Results for point defects in crystals that contain lutetium: maximum shift of a host atom and outward shift of the neighbours

Each row of the table is one of 10 point defects in crystals that contain lutetium, with its maximum shift of a host atom and outward shift of the neighbours as obtained from r2SCAN calculations in VASP 6.6.1.

| crystal | crystal structure | defect | max. shift of a host atom (Å) | mean outward shift of neighbours (Å) |
|---|---|---|---|---|
| La2LuY3O9 | P3m1 | O vacancy (site 8 of 9), cell of 44 atoms | 0.07 | 0.007 |
| LuGa3 | Cu3Au type | Lu-on-Ga antisite, cell of 32 atoms | 0.14 | 0.055 |
| LuPd3 | Cu3Au type | Pd-on-Lu antisite, cell of 32 atoms | 0.05 | -0.049 |
| LuTaO4 | P2/c | Ta vacancy, cell of 23 atoms | 0.23 | 0.157 |
| LuIr | CsCl type | Lu vacancy, cell of 31 atoms | 0.11 | 0.037 |
| Lu2CdS4 | spinel | Lu vacancy, cell of 27 atoms | 0.22 | 0.114 |
| Lu2TaNbO8 | P2 | Lu vacancy (site 1 of 2), cell of 23 atoms | 0.30 | 0.158 |
| LuNiSb | half-Heusler | Ni vacancy, cell of 23 atoms | 0.13 | -0.034 |
| LuScNi2Sb2 | R3m | Ni vacancy (next to 3 Lu, 4 Sb and 1 Sc), cell of 23 atoms | 0.14 | -0.037 |
| LuH2 | fluorite | H vacancy, cell of 23 atoms | 0.02 | -0.001 |

The outward shift of the neighbours mostly follows the maximum shift of a host atom, so that a larger maximum shift of a host atom tends to come with a larger outward shift of the neighbours. The O vacancy in La2LuY3O9 and the Ni vacancy in LuScNi2Sb2 are one counterexample. The maximum shift of a host atom of the Ni vacancy in LuScNi2Sb2 (0.14 Å) is larger than that of the O vacancy in La2LuY3O9 (0.07 Å), but the outward shift of the neighbours of the Ni vacancy in LuScNi2Sb2 (-0.037 Å) is smaller than that of the O vacancy in La2LuY3O9 (0.007 Å). The two ends of the outward shift of the neighbours column are the Lu vacancy in Lu2TaNbO8, whose value of 0.158 Å is the largest, and the Pd-on-Lu antisite in LuPd3, whose value of -0.049 Å is the smallest.